### Exercise: comparing density and volume per atom across crystals that contain hydrogen

Here we look at 9 crystals that contain hydrogen. Their density and volume per atom were calculated with PBE, using VASP 6.6.1, and are collected in the table.

| crystal | density (g/cm³) | volume per atom (Å³) |
|---|---|---|
| CsH2 (P-1) | 1.92 | 39.0 |
| HgSbH4 (P4/mmm) | 4.92 | 18.3 |
| AlH2 (Pmmm) | 0.90 | 17.8 |
| CaHfH6 (Fm-3m) | 2.65 | 17.6 |
| LaTl3H6 (P4/mmm) | 7.35 | 17.1 |
| Mo3H (P6mm) | 7.99 | 15.0 |
| ZrH (P4_2/mmc) | 5.84 | 13.1 |
| MoH3 (ReO3 type) | 3.74 | 11.0 |
| ReBiH4 (F-43m) | 10.79 | 10.2 |

Crystals with a higher density mostly have a smaller volume per atom. Not every pair follows this. Although LaTl3H6 has a higher density than MoH3 (7.35 g/cm³ against 3.74 g/cm³), its volume per atom is larger (17.1 Å³ against 11.0 Å³). The mean atomic mass of LaTl3H6 is 76 u, compared with 25 u for MoH3. This difference is large enough to outweigh the larger volume per atom of LaTl3H6, and it explains why LaTl3H6 is the denser crystal.